### Mean nearest-neighbour distance, ionisation energy and electron affinity for a set of films with (110) faces

Given below are mean nearest-neighbour distance, ionisation energy and electron affinity of 12 films with (110) faces, as calculated with PBEsol using the unnamed plane-wave code.

<table>
<tr><th>crystal</th><th>crystal structure</th><th>film</th><th>mean nearest-neighbour distance (Å)</th><th>ionisation energy (eV)</th><th>electron affinity (eV)</th></tr>
<tr><td>MgO(110)</td><td>rock salt</td><td>16.4 Å</td><td>2.068</td><td>4.68</td><td>2.48</td></tr>
<tr><td>ZrO2(110)</td><td>P2_1/c</td><td>3.6 Å</td><td>1.979</td><td>6.49</td><td>2.71</td></tr>
<tr><td>ThSiO4(110)</td><td>–</td><td>13 Å, O at the surface</td><td>1.758</td><td>7.08</td><td>2.78</td></tr>
<tr><td>MgF2(110)</td><td>rutile</td><td>13.1 Å</td><td>1.957</td><td>8.93</td><td>2.98</td></tr>
<tr><td>LiGe2N3(110)</td><td>Cmc2_1</td><td>9.6 Å</td><td>1.837</td><td>5.75</td><td>3.30</td></tr>
<tr><td>SnPb4Se5(110)</td><td>I4/mmm</td><td>9.1 Å</td><td>2.939</td><td>4.24</td><td>3.76</td></tr>
<tr><td>CuBSe2(110)</td><td>I-42d</td><td>3.7 Å</td><td>2.054</td><td>5.65</td><td>3.79</td></tr>
<tr><td>GaAlP2(110)</td><td>Pmc2_1</td><td>10.0 Å</td><td>2.316</td><td>5.48</td><td>3.99</td></tr>
<tr><td>SiGeO4(110)</td><td>C222_1</td><td>5.0 Å</td><td>1.660</td><td>8.46</td><td>4.16</td></tr>
<tr><td>Cs2PtBr6(110)</td><td>Fm-3m</td><td>7.5 Å</td><td>2.724</td><td>6.38</td><td>4.73</td></tr>
<tr><td>GeO2(110)</td><td>C222_1</td><td>4.4 Å</td><td>1.752</td><td>8.28</td><td>4.83</td></tr>
<tr><td>In2Ge2O7(110)</td><td>C2/m</td><td>5.2 Å</td><td>1.827</td><td>7.46</td><td>5.75</td></tr>
</table>

SnPb4Se5(110) has the largest mean nearest-neighbour distance in the table, at 2.939 Å. SiGeO4(110) has the smallest, at 1.660 Å. Where the mean nearest-neighbour distance is larger, the ionisation energy is usually lower. Compare MgF2(110) (mean nearest-neighbour distance 1.957 Å, ionisation energy 8.93 eV) with ThSiO4(110) (mean nearest-neighbour distance 1.758 Å, ionisation energy 7.08 eV). MgF2(110) has the larger mean nearest-neighbour distance, yet the higher ionisation energy. For ZrO2(110) and MgF2(110), the mean nearest-neighbour distance is nearly identical (1.979 Å, 1.957 Å), while the ionisation energy is clearly different (6.49 eV, 8.93 eV).